This table holds calculated distance to the site's neighbours, maximum gap near the Fermi level and change in volume per atom for 9 arsenic-doped crystals. I ran the calculations in the unnamed code at the r2SCAN+rVV10 level.

| crystal | crystal structure | defect | mean distance to neighbours (Å) | max. gap near the Fermi level (eV) | change in volume (%) |
|---|---|---|---|---|---|
| MgAl2O4 | Cmcm | As-doped, cell of 70 atoms | 2.0950 | 4.41 | 1.9 |
| ZnCN2 | I-42d | As-doped, cell of 32 atoms | 1.7904 | 3.00 | 5.3 |
| SiC | P6_3mc | As-doped, cell of 32 atoms | 1.9378 | 2.39 | 0.9 |
| W2TeSe3 | P3m1 | As-doped, cell of 24 atoms | 2.5437 | 0.92 | −1.2 |
| PbSbS2Br | C2/m | As-doped, cell of 30 atoms | 2.8167 | 0.92 | 0.2 |
| WSe2 | P6_3/mmc | As-doped, cell of 24 atoms | 2.5173 | 0.87 | −0.8 |
| HfSnSe2S2 | P3m1 | As-doped, cell of 24 atoms | 2.7122 | 0.67 | −0.1 |
| SnPb3O6 | R-3 | As-doped, cell of 40 atoms | 1.8776 | 0.57 | −1.7 |
| SnS2 | Fd-3m | As-doped, cell of 24 atoms | 2.5009 | 0.26 | −1.8 |

The maximum gap near the Fermi level ranges from 0.26 eV for As-doped SnS2 to 4.41 eV for As-doped MgAl2O4. In most pairs of crystals, the one with the larger change in volume per atom also has the larger maximum gap near the Fermi level. One deviation concerns As-doped HfSnSe2S2 and As-doped W2TeSe3: with −0.1 % against −1.2 %, As-doped HfSnSe2S2 has the larger change in volume per atom, yet its maximum gap near the Fermi level, 0.67 eV, is smaller than the 0.92 eV of As-doped W2TeSe3. I split the table into the 3 crystals that contain tin and the others. The mean maximum gap near the Fermi level is 0.50 eV for the first group and 2.08 eV for the second.